For 12 crystals that contain tantalum, the table gives the mean nearest-neighbour distance, density and formation energy, as calculated with PBE in VASP.

```
crystal     structure  mean nearest-neighbour distance (Å)  density (g/cm³)  formation energy (eV/atom)
TaBiP2O10          Pm                                1.721            5.265                      −1.548
TaVO5          Pmn2_1                                1.796            5.548                      −2.545
ScTaO4           C2/m                                1.950            5.724                      −3.202
KLiTaNbO6          R3                                1.999            5.312                      −2.600
Ta3Cr2WC6          P3                                2.038           11.264                       0.046
Ca2TaSbO6        I4/m                                2.119            5.696                      −2.462
HfTa3N4        P4/mmm                                2.204           14.672                      −1.071
TaWC2          P4/mmm                                2.210           14.857                      −0.204
ScTaInC          P3m1                                2.437            8.631                      −0.538
Ta3VP4           Pmm2                                2.480            9.692                      −0.891
TaNbAl2Fe4       R-3m                                2.557            8.883                      −0.435
TaW6             Fmmm                                2.751           18.570                      −0.032
```

The highest formation energy belongs to Ta3Cr2WC6, at 0.046 eV/atom. The lowest belongs to ScTaO4, at −3.202 eV/atom. In most cases, the crystal with the higher density also has the higher formation energy. An exception: the density of ScTaO4 is higher than that of TaBiP2O10 (5.724 g/cm³ against 5.265 g/cm³), but its formation energy is lower (−3.202 eV/atom against −1.548 eV/atom). Another exception follows from the values. Density: HfTa3N4 14.672 g/cm³, TaNbAl2Fe4 8.883 g/cm³. Formation energy: HfTa3N4 −1.071 eV/atom, TaNbAl2Fe4 −0.435 eV/atom. Thus HfTa3N4 has the higher density of the two, while its formation energy is lower. Average formation energy of the 5 crystals that contain oxygen: −2.471 eV/atom. Of the others: −0.446 eV/atom. Measured volumes are usually slightly smaller than those from PBE, so the calculated densities are slightly too low.